The table below lists volume per atom, Debye temperature and bulk modulus for 10 crystals of space group Cm, calculated with PET-MAD-S 1.6 in UPET. Some of these crystals exist only on paper, and calculations of this kind cannot show whether all of them can be made.

```
crystal      volume per atom (Å³)  elastic Debye temperature (K)  bulk modulus (GPa)
In8SbAs6P                  28.809                         225.79                  55
Ge3Sn5C2                   22.742                         260.08                  65
In2TeS                     29.063                         183.94                  25
Be6TeS5                    15.573                         592.11                  91
Al5Sb2P3                   23.764                         390.08                  66
YGa2N3                     13.503                         434.78                 142
Al5In2Sb6As                29.875                         253.24                  50
Al2Ga3InP6                 21.182                         410.90                  76
TaNb5AsP5                  16.191                         469.09                 166
Al2GaSbN2                  14.670                         493.83                 125
```

The volume per atom is largest for Al5In2Sb6As, with 29.875 Å³, and smallest for YGa2N3, with 13.503 Å³. There is a tendency for the volume per atom to go down as the bulk modulus goes up, with some exceptions. TaNb5AsP5 and Al2GaSbN2 go against this tendency. TaNb5AsP5 has the higher bulk modulus (166 GPa against 125 GPa), yet its volume per atom is larger (16.191 Å³ against 14.670 Å³). Taking the 4 crystals that contain indium separately, their mean volume per atom comes to 27.232 Å³, while the others average 17.741 Å³.